The values in the table are not measured but calculated: mean nearest-neighbour distance and density of states near the Fermi level for 8 films that contain titanium, obtained with PBE in SIESTA.

```
crystal	crystal structure	film	mean nearest-neighbour distance (Å)	DOS within 0.2 eV of the Fermi level (states/eV per atom)
TiN(110)	rock salt	7.5 Å	2.03	0.501
HfTiN2(010)	Pmmn	6.6 Å	2.14	0.340
TiAlCoIr(110)	–	8 Å, Ti at the surface	2.51	0.799
TiTaNiRu(110)	–	9 Å, Ni at the surface	2.55	1.077
LaTiSi2(110)	Pmn2_1	10.1 Å	2.60	0.780
Ti2Al3Si(010)	–	12 Å, Si at the surface	2.74	0.530
TiCd(100)	P4/nmm	8.6 Å	2.81	1.055
Ti2ZnSn(110)	Pmmm	9.5 Å	2.81	1.113
```

The density of states near the Fermi level ranges from 0.340 states/eV per atom for HfTiN2(010) up to 1.113 states/eV per atom for Ti2ZnSn(110). On the whole, a higher density of states near the Fermi level goes with a larger mean nearest-neighbour distance in this table. Not every pair follows this. Although TiAlCoIr(110) has a higher density of states near the Fermi level than Ti2Al3Si(010) (0.799 states/eV per atom against 0.530 states/eV per atom), its mean nearest-neighbour distance is smaller (2.51 Å against 2.74 Å).